## Calculated lattice parameter a, elastic constant C11 and density of crystals with the rock-salt structure that contain selenium

The table lists the lattice parameter a, elastic constant C11 and density of 11 crystals with the rock-salt structure that contain selenium, calculated with PET-OMAD-S in UPET.

```
crystal,a (Å),C11 (GPa),density (g/cm³)
PtSe,5.2115,276,12.86
ScSe,5.3960,229,5.24
YSe,5.6896,201,6.05
CuSe,5.0427,195,7.38
LaSe,6.0201,181,6.63
GeSe,5.5612,170,5.85
LuSe,5.6067,155,9.57
SnSe,5.9464,137,6.24
CdSe,5.6305,124,7.12
PbSe,6.1044,124,8.36
BaSe,6.5614,90,5.09
```

- There is a general tendency for the elastic constant C11 to be lower in crystals where the lattice parameter a is larger.
- Compare YSe and GeSe: the lattice parameter a of YSe is larger (5.6896 Å against 5.5612 Å), while its elastic constant C11 of 201 GPa is higher than the 170 GPa of GeSe.
- At the two ends of the elastic constant C11 range are PtSe, with 276 GPa, and BaSe, with 90 GPa.
- Going down the group, the elastic constant C11 falls at each step: GeSe 170 GPa, SnSe 137 GPa, PbSe 124 GPa.